The following table collects calculated values of the mean nearest-neighbour distance, surface energy, electron affinity and minimum direct gap for 12 films that contain selenium. Each value was obtained with LDA, as implemented in CP2K 2026.2.

| crystal | crystal structure | film | mean nearest-neighbour distance (Å) | surface energy (J/m²) | electron affinity (eV) | minimum direct gap (eV) |
|---|---|---|---|---|---|---|
| Cd2TeSe(11-20) | P3m1 | 6.7 Å | 2.62 | 0.339 | 3.994 | 1.7 |
| SnPb4Se5(010) | R-3m | 8.6 Å | 2.79 | 0.431 | 4.039 | 0.7 |
| SnPbTeSe(11-20) | R3m | 8.8 Å | 2.82 | 0.386 | 4.136 | 0.8 |
| GeSnTeSe(11-20) | R3m | 4.2 Å | 2.65 | 0.340 | 4.142 | 0.9 |
| Ge3TeSeS(010) | Cm | 5.9 Å | 2.46 | 0.520 | 4.271 | 0.9 |
| Sn3Te2Se(010) | C2/m | 13.1 Å | 2.86 | 0.377 | 4.283 | 0.4 |
| SnSe(110) | rock salt | 12.6 Å | 2.76 | 0.425 | 4.314 | 0.4 |
| Sc2GeTe3Se(010) | Imm2 | 8.7 Å | 2.67 | 0.464 | 4.504 | 0.6 |
| GaAgSe2(110) | I-42d | 6.3 Å | 2.40 | 0.440 | 4.551 | 1.3 |
| GaInSeS(100) | Pmn2_1 | 3.9 Å | 2.45 | 0.330 | 4.581 | 1.3 |
| AlAgSe2(110) | I-42d | 6.3 Å | 2.39 | 0.479 | 4.654 | 1.4 |
| ScBSe3(100) | I-4m2 | 3.6 Å | 2.13 | 0.584 | 4.772 | 0.4 |

Where the mean nearest-neighbour distance is larger, the electron affinity is mostly smaller. Sn3Te2Se(010) and Cd2TeSe(11-20) run against this tendency. Sn3Te2Se(010) has the larger mean nearest-neighbour distance (2.86 Å against 2.62 Å), yet its electron affinity is larger (4.283 eV against 3.994 eV). The electron affinity ranges from 3.994 eV for Cd2TeSe(11-20) to 4.772 eV for ScBSe3(100).